Computed distance to the site's neighbours and density of states near the Fermi level across point defects in crystals that contain nitrogen

Calculations with the unnamed plane-wave code at the r2SCAN level have now been completed for 19 point defects in crystals that contain nitrogen, and the table gives their distance to the site's neighbours and density of states near the Fermi level.

```
crystal     crystal structure                      defect  mean distance to neighbours (Å)  DOS within 0.4 eV of the Fermi level (states/eV per atom)
ThN                 rock salt   S-doped, cell of 32 atoms                            2.739                                                       0.43
Hf2CN                    C2/m  Cl-doped, cell of 32 atoms                            2.532                                                       0.24
ZrHfCN                    R3m                      25% Pb                            2.488                                                       0.24
TaWN2                    Pmm2  Bi-doped, cell of 24 atoms                            2.456                                                       0.33
Ti2InN               P6_3/mmc  Se-doped, cell of 32 atoms                            2.368                                                       0.55
NbMo3C2N2                P3m1   P-doped, cell of 32 atoms                            2.337                                                       0.29
ZrHfN                    Cmmm   B-doped, cell of 24 atoms                            2.335                                                       0.44
TiN                 rock salt   S-doped, cell of 32 atoms                            2.335                                                       0.41
HfNbCN                    R3m   B-doped, cell of 28 atoms                            2.255                                                       0.31
ScCu2N2Cl               P-6m2  Zr-doped, cell of 24 atoms                            2.241                                                       0.74
Zr2Ti3N5                 R-3m                       20% O                            2.233                                                       0.45
TaNb4N5                 P-6m2                       20% C                            2.225                                                       0.30
ZrHfNbN3                 Imm2                      20% Ta                            2.222                                                       0.32
NbMoN2                  P-6m2                       25% C                            2.214                                                       0.26
MoN                   WC type   B-doped, cell of 36 atoms                            2.198                                                       0.51
Ta4Nb4CN3                P3m1   W-doped, cell of 48 atoms                            2.153                                                       0.40
Hf2Ti4C3N3                 Cm                      25% Fe                            2.151                                                       0.29
ZrTi4N5                  R-3m   B-doped, cell of 40 atoms                            2.148                                                       0.38
Ti2N                 I4_1/amd   B-doped, cell of 30 atoms                            2.124                                                       0.48
```

As far as this table goes, knowing the distance to the site's neighbours says little about the density of states near the Fermi level. Taking the 6 crystals that contain carbon separately, their mean density of states near the Fermi level is 0.29 states/eV per atom, and that of the others 0.43 states/eV per atom. With almost equal distances to the site's neighbours, 2.214 Å for NbMoN2 with 25% C and 2.198 Å for B-doped MoN, the two still differ in density of states near the Fermi level: 0.26 states/eV per atom against 0.51 states/eV per atom.